PBEsol calculations in VASP 6.6.1 gave the formation energy and band gap listed here for 8 crystals of space group P6_3/mmc that contain oxygen.

| crystal | formation energy (eV/atom) | band gap (eV) |
|---|---|---|
| BaGeO3 | -2.286 | 3.6 |
| Ga2Cu4O7 | -0.989 | 0.0 |
| BaCuO3 | -1.365 | 0.0 |
| BaCO3 | -2.258 | 3.8 |
| Ba2Mn2Bi2O | -0.820 | 0.0 |
| KGaO2 | -1.474 | 0.9 |
| Zn2Ga2O5 | -1.715 | 1.1 |
| Ba3SrNb2O9 | -2.997 | 3.4 |

Averaged over the 3 crystals that contain gallium, the band gap was 0.7 eV. For the rest it was 2.2 eV. Where the band gap was larger, the formation energy was mostly lower. The comparison of BaCO3 with Ba3SrNb2O9 ran the other way. With 3.8 eV against 3.4 eV, BaCO3 had the larger band gap, yet its formation energy of -2.258 eV/atom was higher than the -2.997 eV/atom of Ba3SrNb2O9. With PBEsol, calculated band gaps usually come out smaller than the measured values.